# Crystals of space group P4/mmm that contain oxygen: calculated formation energy, volume per atom and density

Here we look at 13 crystals of space group P4/mmm that contain oxygen. Their formation energy, volume per atom and density, given in the table, come from calculations with MACE-MPA-0+D3(BJ) carried out in MACE.

```
crystal,formation energy (eV/atom),volume per atom (Å³),density (g/cm³)
Ba2HfTiO6,-3.4588,13.73,7.2
Ba2ScTaO6,-3.3946,14.15,7.0
BaSc2HfO6,-3.1028,13.03,6.4
Ba2ScNbO6,-3.2520,14.30,5.9
SrCaSn2O6,-2.4101,13.42,5.7
BaSrZr2O6,-3.4483,14.85,5.6
SrTi2SnO6,-2.9037,12.08,5.5
SrZrAl2O6,-3.1582,10.09,5.4
CaSc2HfO6,-3.0276,12.47,5.4
BaSrSeO,-2.2071,26.74,5.0
Sr6GeSnO2,-1.6094,25.67,4.8
MgZrAl2O6,-2.8761,9.53,4.6
KScZr2O6,-3.0034,13.85,4.3
```

The density ranges from 4.3 g/cm³ for KScZr2O6 up to 7.2 g/cm³ for Ba2HfTiO6. If we order the crystals by density, the formation energy mostly decreases along the list, so a higher density tends to come with a lower formation energy.

A case that runs against it is SrCaSn2O6, whose density of 5.7 g/cm³ exceeds the 5.4 g/cm³ of SrZrAl2O6, while its formation energy of -2.4101 eV/atom is higher than the value for SrZrAl2O6, -3.1582 eV/atom. A similar density does not guarantee a similar formation energy. For SrCaSn2O6 and BaSrZr2O6 the density is 5.7 g/cm³ and 5.6 g/cm³, but the formation energy is -2.4101 eV/atom and -3.4483 eV/atom. Among the crystals, 6 contain barium. Their mean density is 6.2 g/cm³, against 5.1 g/cm³ for the others.